# Band gap, mean nearest-neighbour distance, energy above the bulk and work function in sheets that contain sulfur

Here we compare band gap, mean nearest-neighbour distance, energy above the bulk and work function for 13 sheets that contain sulfur. The values come from calculations with r2SCAN+D3(BJ), run in the unnamed code.

| crystal | form | band gap (eV) | mean nearest-neighbour distance (Å) | energy above the bulk (J/m²) | work function (eV) |
|---|---|---|---|---|---|
| VS2 | 4 layers | 0.0 | 2.34 | 0.5 | 5.64 |
| NbW2S6 | 2 layers | 0.0 | 2.41 | 0.5 | 5.97 |
| Nb2W2MoS10 | 2 layers | 0.0 | 2.41 | 0.5 | 6.03 |
| TaS2 | 5 layers | 0.0 | 2.46 | 0.5 | 5.13 |
| Ta3NbS8 | 3 layers | 0.0 | 2.46 | 0.5 | 5.27 |
| Nb2PdSe2S4 | 2 layers | 0.0 | 2.43 | 0.5 | 5.44 |
| ReW2MoS8 | single layer | 0.0 | 2.39 | 0.4 | 4.13 |
| TiSeS | 3 layers | 0.0 | 2.46 | 0.4 | 5.56 |
| NbS2 | single layer | 0.0 | 2.48 | 0.4 | 6.23 |
| ZrHf2Nb2S10 | single layer | 0.0 | 2.51 | 0.4 | 5.81 |
| NbSnS4 | 2 layers | 0.0 | 2.47 | 0.4 | 5.81 |
| NbSnSeS3 | 2 layers | 0.0 | 2.48 | 0.3 | 5.62 |
| Hf2Te3S | 3 layers | 0.0 | 2.70 | 0.3 | 4.84 |

Crystals with a larger mean nearest-neighbour distance mostly have a lower energy above the bulk. The trend is not strict. Not every crystal fits. TaS2 has a larger mean nearest-neighbour distance than ReW2MoS8 (2.46 Å against 2.39 Å), but a higher energy above the bulk (0.5 J/m² against 0.4 J/m²). Mean nearest-neighbour distance spans from 2.34 Å for VS2 to 2.70 Å for Hf2Te3S. So Hf2Te3S has the largest mean nearest-neighbour distance and VS2 the smallest mean nearest-neighbour distance.